Calculations with PBEsol in the unnamed plane-wave code give the gap between filled and empty levels and maximum shift of a host atom of 9 point defects in crystals that contain indium, collected in the table below.

| crystal | crystal structure | defect | gap between filled and empty levels (eV) | max. shift of a host atom (Å) |
|---|---|---|---|---|
| In4PN3 | P-43m | In interstitial, cell of 33 atoms | 0.00 | 2.146 |
| In2SbP | P-4m2 | Sb interstitial, cell of 33 atoms | 0.00 | 1.502 |
| Al4In3As7 | R3m | As vacancy (site 4 of 7), cell of 41 atoms | 0.00 | 0.962 |
| In2O3 | Pbca | O interstitial, cell of 41 atoms | 0.55 | 0.673 |
| Sc2AlInO6 | R3 | Al vacancy, cell of 39 atoms | 0.00 | 0.299 |
| AlGa2In3P6 | P31m | P-on-Ga antisite, cell of 36 atoms | 0.38 | 0.175 |
| Al2In2BiP3 | Pm | Al-on-In antisite (next to 1 Bi and 3 P), cell of 32 atoms | 0.17 | 0.165 |
| Al3InAs3P | Pm | In-on-Al antisite (next to 4 As), cell of 32 atoms | 1.28 | 0.143 |
| Sc2Ga5InN8 | P-42m | Sc-on-Ga antisite (site 2 of 2), cell of 32 atoms | 2.04 | 0.094 |

By and large, the larger the gap between filled and empty levels, the smaller the maximum shift of a host atom. The tendency has exceptions, among them the O interstitial in In2O3 and the Al-on-In antisite in Al2In2BiP3. Although the gap between filled and empty levels of the O interstitial in In2O3 is larger, at 0.55 eV against 0.17 eV, its maximum shift of a host atom is larger: 0.673 Å against 0.165 Å.